Listed below are the density and c-axis Drude plasma energy of 13 crystals that contain strontium. None of the values is taken from experiment: each was calculated with PBEsol, with the unnamed code used for the runs.

| crystal | structure | density (g/cm³) | c-axis Drude plasma energy (eV) |
|---|---|---|---|
| SrAg5 | P6/mmm | 8.32 | 8.03 |
| SrIrAs | P6_3/mmc | 8.66 | 1.94 |
| SrIn2 | P6_3/mmc | 6.13 | 1.46 |
| SrSn2Sb2 | P-3m1 | 5.82 | 1.64 |
| SrZn5 | P6/mmm | 6.46 | 6.59 |
| SrPd2Ge2 | I4/mmm | 7.62 | 5.60 |
| SrGa2Ir3 | P6/mmm | 12.76 | 7.78 |
| SrCu2Sb2 | P-3m1 | 6.38 | 3.80 |
| SrGe2 | P6/mmm | 5.18 | 3.68 |
| SrGa2Ag3 | P6/mmm | 7.53 | 6.60 |
| Sr2N | R-3m | 3.67 | 1.13 |
| SrSi2Sn2 | P-3m1 | 4.88 | 2.36 |
| SrRh2P2 | I4/mmm | 6.62 | 4.40 |

Crystals with a higher c-axis Drude plasma energy are generally found to have a higher density as well, although the trend is not followed in every case. If SrZn5 is compared with SrIrAs, the tendency is seen to be reversed. The c-axis Drude plasma energy of SrZn5 (6.59 eV) is higher than that of SrIrAs (1.94 eV), whereas its density (6.46 g/cm³) is lower than that of SrIrAs (8.66 g/cm³). At one end of the range lies SrGa2Ir3, whose density of 12.76 g/cm³ is the highest in the table. At the other end lies Sr2N, with 3.67 g/cm³.